Each row is one of 6 selenium-doped crystals, and the columns give its maximum gap near the Fermi level and substitution energy as calculated with r2SCAN+D3(BJ) using VASP 6.6.1.

```
crystal  crystal structure                      defect  max. gap near the Fermi level (eV)  substitution energy (eV)
BeCl2                 Ibam  Se-doped, cell of 30 atoms                               4.523                       2.9
ZrI2Cl2               P2/c  Se-doped, cell of 30 atoms                               1.439                       2.4
WS2                    R3m  Se-doped, cell of 36 atoms                               1.155                       0.6
InSbS                 C2/m  Se-doped, cell of 36 atoms                               1.169                       0.2
Bi2Te3                R-3m  Se-doped, cell of 35 atoms                               0.653                      −0.3
GeBiTe3              P-31m  Se-doped, cell of 30 atoms                               0.678                      −0.3
```

As a rule, the higher the substitution energy, the larger the maximum gap near the Fermi level, though not without exceptions. An exception is Se-doped WS2: its substitution energy is higher than that of Se-doped InSbS (0.6 eV against 0.2 eV), yet its maximum gap near the Fermi level is smaller (1.155 eV against 1.169 eV). Among these crystals, Se-doped Bi2Te3 has the smallest maximum gap near the Fermi level (0.653 eV) and Se-doped BeCl2 the largest (4.523 eV). The defect energies are for neutral defects, with atoms exchanged with the pure elements.